## Silicon vacancies in crystals that contain silicon, calculated defect formation energy and density of states near the Fermi level

Calculated values (LDA, GPAW) of the defect formation energy and density of states near the Fermi level are tabulated for 15 silicon vacancies in crystals that contain silicon.

```
crystal     crystal structure                                                           defect  defect formation energy (eV)  DOS within 0.4 eV of the Fermi level (states/eV per atom)
Y2Ti2SiGe                P4mm                                     Si vacancy, cell of 23 atoms                           3.5                                                      1.104
MnCo2Si               Heusler                                     Si vacancy, cell of 31 atoms                           3.5                                                      0.521
Hf2Si                  I4/mcm                                     Si vacancy, cell of 23 atoms                           3.9                                                      0.548
Si4GeC                   Imm2                       Si vacancy (site 4 of 4), cell of 29 atoms                           2.0                                                      0.181
Co3NiSi8                Pm-3m                                     Si vacancy, cell of 23 atoms                           2.8                                                      0.365
Si3Ge4Sn                 P3m1                       Si vacancy (site 3 of 3), cell of 31 atoms                           2.4                                                      0.185
WSi2                   I4/mmm                                     Si vacancy, cell of 26 atoms                           2.9                                                      0.331
NbSi2                  I4/mmm                                     Si vacancy, cell of 26 atoms                           3.2                                                      0.422
WMoSi3Ge                 P4mm  Si vacancy (next to 1 Ge, 1 Mo, 4 Si and 4 W), cell of 23 atoms                           2.9                                                      0.337
Si7Ge6C                    Cm                       Si vacancy (site 5 of 7), cell of 27 atoms                           2.5                                                      0.180
Mo3Si                   Pm-3n                                     Si vacancy, cell of 31 atoms                           3.8                                                      0.475
HfTi2WSi8                  Pm                       Si vacancy (site 3 of 8), cell of 23 atoms                           0.5                                                      0.317
Ta5Si3                 I4/mcm                      Si vacancy (10-fold site), cell of 31 atoms                           4.5                                                      0.372
CoSi2                fluorite                                     Si vacancy, cell of 23 atoms                           2.9                                                      0.432
TiCoNi2Si2             Pmc2_1       Si vacancy (next to 1 Co, 4 Ni and 4 Ti), cell of 23 atoms                           2.7                                                      0.805
```

- As a rule, the defect formation energy rises with the density of states near the Fermi level in this table.
- The Si vacancy in TiCoNi2Si2 and the Si vacancy in Ta5Si3 run against this. The Si vacancy in TiCoNi2Si2 has the higher density of states near the Fermi level (0.805 states/eV per atom against 0.372 states/eV per atom), but its defect formation energy, 2.7 eV, is lower than the 4.5 eV of the Si vacancy in Ta5Si3.
- Density of states near the Fermi level: maximum for the Si vacancy in Y2Ti2SiGe (1.104 states/eV per atom), minimum for the Si vacancy in Si7Ge6C (0.180 states/eV per atom).

The energies listed are for neutral defects, with the pure elements as the source and sink of the exchanged atoms.